The formation energy, volume per atom and net spin moment per atom shown here for 6 crystals that contain yttrium come from PBE+U calculations run in VASP 6.6.1. The mean atomic mass is not a calculated result but follows from the formula.

```
crystal            formation energy (eV/atom)  mean atomic mass (u)  volume per atom (Å³)  net moment per atom (μB)
LiYV3O8 (P3m1)                         -2.768                 28.97                  11.5                      0.23
YMn3Cr4O12 (Im-3)                      -2.432                 32.68                  10.5                      1.20
Y2V2O7 (Fd-3m)                         -3.245                 35.61                  11.7                      0.18
YVFeO4 (P2_1/m)                        -2.734                 37.10                  13.2                      0.00
Y2CrMoO7 (Imma)                        -3.059                 39.80                  12.2                      0.36
Sr3YNiO6 (R-3c)                        -2.846                 46.04                  14.4                      0.09
```

Where the net spin moment per atom is larger, the volume per atom tends to be smaller. Compared with LiYV3O8, Y2CrMoO7 has the larger net spin moment per atom (0.36 μB against 0.23 μB), yet its volume per atom, at 12.2 Å³ against 11.5 Å³, is larger.